### Calculated density of states near the Fermi level and work function for films that contain aluminium

Here you will find 9 films that contain aluminium, each with its density of states near the Fermi level and work function as calculated in GPAW at the PBE level.

| crystal | crystal structure | film | DOS within 0.2 eV of the Fermi level (states/eV per atom) | work function (eV) |
|---|---|---|---|---|
| Li9Al4(100) | P-1 | 4.3 Å | 0.4 | 2.963 |
| Ti4Al2CN(10-10) | P-3m1 | 7.9 Å | 0.7 | 3.901 |
| Al5Ni(100) | C2/m | 6.7 Å | 0.5 | 4.105 |
| TaAl2Ni(100) | I-4m2 | 7.6 Å | 0.8 | 4.117 |
| Al2Ag2Sn(001) | – | 10 Å, Sn at the surface | 0.3 | 4.124 |
| Al3Ag2(001) | C2/m | 15.0 Å | 0.4 | 4.262 |
| Al3Cu2(0001) | P-3m1 | 15.2 Å | 0.3 | 4.286 |
| VAl3(100) | I4/mmm | 3.8 Å | 0.8 | 4.381 |
| Al2CoNi(100) | I4/mmm | 6.1 Å | 0.6 | 4.828 |

Al5Ni(100) and TaAl2Ni(100) have nearly the same work function (4.105 eV and 4.117 eV) but clearly different densities of states near the Fermi level (0.5 states/eV per atom and 0.8 states/eV per atom). No clear link between the work function and the density of states near the Fermi level shows up in these results.